# A look at minimum direct gap and density in crystals that contain selenium

For 11 crystals that contain selenium, we calculated the minimum direct gap and density. The calculations used PBEsol and were carried out in SIESTA. The mean atomic mass needs no simulation. Each formula determines it.

| crystal | mean atomic mass (u) | minimum direct gap (eV) | density (g/cm³) |
|---|---|---|---|
| Mg3Cd2Se2S3 (R3m) | 55 | 1.82 | 3.6 |
| Mg2Cd3SeS4 (R3m) | 59 | 1.68 | 4.0 |
| Ca4TeSe3 (Pm-3m) | 66 | 1.95 | 4.0 |
| Mg5HgTe2Se3S (Cm) | 71 | 1.51 | 4.1 |
| Zn3Te2Se (P3m1) | 88 | 0.77 | 5.7 |
| LaNbSe4 (I4_1/a) | 91 | 0.68 | 5.4 |
| Ag2Se (Pn-3m) | 98 | 1.51 | 5.4 |
| RbLuSe2 (R-3m) | 105 | 2.63 | 6.1 |
| Ge4Sn4Te7Se (Cm) | 109 | 0.29 | 6.3 |
| RbAu3Se2 (P-3m1) | 139 | 1.75 | 8.6 |
| Pb4Te3Se (R-3m) | 161 | 0.65 | 8.2 |

The density spans a range from 3.6 g/cm³ for Mg3Cd2Se2S3 to 8.6 g/cm³ for RbAu3Se2. In most cases, the crystals with the higher mean atomic mass also show the higher density. Ag2Se and Zn3Te2Se break the pattern. The mean atomic mass of Ag2Se, 98 u, is higher than the 88 u of Zn3Te2Se. Even so, its density is lower: 5.4 g/cm³ against 5.7 g/cm³. Ag2Se is built from heavier atoms than Zn3Te2Se. Even so, its density is lower. Each atom in Ag2Se has 30.46 Å³ of room, while in Zn3Te2Se it has only 25.86 Å³. Because density is mass per volume, the looser packing decides the outcome. These results say nothing about whether each crystal can be made. Some of them are purely theoretical.